For 9 sheets that contain sulfur, minimum direct gap and ionisation energy were calculated with HSE06+D3(BJ) in VASP 6.6.1, and the table gives the results. Relaxation of the structures was done earlier, with PBE+D3(BJ).

```
crystal,form,minimum direct gap (eV),ionisation energy (eV)
Bi2Se2S,"turned 180°, Se over Bi",1.038,5.946
InS,4 layers,1.910,6.329
GaS,"turned 180°, S over a hollow",3.123,6.466
SnSeS,2 layers,1.687,6.570
Sb4Se3S3,2 layers,1.656,5.476
Al2SeS,single layer,3.524,6.609
Bi2S3,single layer,2.048,6.872
BiSbS3,2 layers,1.068,6.066
SnS2,"turned 180°, S over a deeper S",2.538,7.299
```

Minimum direct gap ranges from 1.038 eV for Bi2Se2S to 3.524 eV for Al2SeS. Where the minimum direct gap is larger, the ionisation energy is mostly higher too.

The tendency fails for GaS and Bi2S3: minimum direct gap 3.123 eV against 2.048 eV, ionisation energy 6.466 eV against 6.872 eV. The crystal with the larger minimum direct gap, GaS, has the lower ionisation energy. The 3 crystals that contain bismuth have a mean minimum direct gap of 1.385 eV, the others one of 2.406 eV.